## C-axis lattice thermal conductivity at 300 K, density and mean nearest-neighbour distance of crystals that contain rubidium

We calculated the c-axis lattice thermal conductivity at 300 K, density and mean nearest-neighbour distance of 7 crystals that contain rubidium with PET-MAD-S 1.6, using UPET, and the results are collected in the following table. The mean atomic mass listed in the table follows from the composition and requires no calculation.

| crystal | mean atomic mass (u) | c-axis lattice thermal conductivity at 300 K (W/(m K)) | density (g/cm³) | mean nearest-neighbour distance (Å) |
|---|---|---|---|---|
| Rb2Mg2SbP (P4mm) | 62.0 | 1.06 | 3.42 | 3.036 |
| RbBiS2 (R-3m) | 89.6 | 1.10 | 5.13 | 2.983 |
| RbSnAs (P6_3mc) | 93.0 | 1.65 | 4.61 | 2.966 |
| RbTlO2 (R-3m) | 80.5 | 3.32 | 7.93 | 2.463 |
| RbCaSb (P4/nmm) | 82.4 | 1.27 | 3.36 | 3.351 |
| RbCaAs (P4/nmm) | 66.8 | 0.87 | 3.17 | 3.146 |
| RbNaS (P4/nmm) | 46.8 | 1.43 | 2.82 | 2.997 |

Among the crystals considered, RbTlO2 has the highest c-axis lattice thermal conductivity at 300 K (3.32 W/(m K)) and RbCaAs the lowest (0.87 W/(m K)). Crystals with a larger mean nearest-neighbour distance tend to have a lower c-axis lattice thermal conductivity at 300 K. Not all crystals follow this pattern. The mean nearest-neighbour distance is larger for RbCaSb (3.351 Å) than for Rb2Mg2SbP (3.036 Å), whereas the c-axis lattice thermal conductivity at 300 K of RbCaSb (1.27 W/(m K)) is higher than that of Rb2Mg2SbP (1.06 W/(m K)).